### Density, minimum direct gap and formation energy of crystals that contain nitrogen

Using SIESTA and PBEsol, the density, minimum direct gap and formation energy were calculated for 14 crystals that contain nitrogen, as listed in the table below.

| crystal | structure | density (g/cm³) | minimum direct gap (eV) | formation energy (eV/atom) |
|---|---|---|---|---|
| Ge2SiN4 | spinel | 5.67 | 1.46 | -0.497 |
| MgWN2 | P6_3/mmc | 10.03 | 1.71 | -1.261 |
| Sc3GaN4 | Cmmm | 4.99 | 0.42 | -1.805 |
| RbTiCuN2 | P-4m2 | 4.57 | 1.28 | -0.832 |
| Ga6P5N | C222 | 4.35 | 0.80 | -0.372 |
| Al2GaInN4 | P-42m | 5.12 | 1.97 | -0.982 |
| Al6PN5 | Cm | 3.05 | 0.63 | -1.295 |
| Y2BrNF2 | P-6m2 | 4.93 | 2.46 | -3.054 |
| Li16Ta2N8O | R-3 | 3.80 | 3.49 | -1.122 |
| ScAl2InN4 | P4mm | 5.39 | 0.71 | -1.217 |
| AlGa3P3N | Pmm2 | 4.02 | 0.63 | -0.462 |
| ZnSiN2 | Pna2_1 | 4.89 | 3.82 | -1.083 |
| ZnSiN2 | R-3m | 5.90 | 3.03 | -0.746 |
| Y6ScGaN8 | R-3m | 5.91 | 0.76 | -1.865 |

Looking at the density, Al6PN5 is at the low end of the table with 3.05 g/cm³ and MgWN2 at the high end with 10.03 g/cm³. Knowing the density of a crystal in this table tells you little about its formation energy.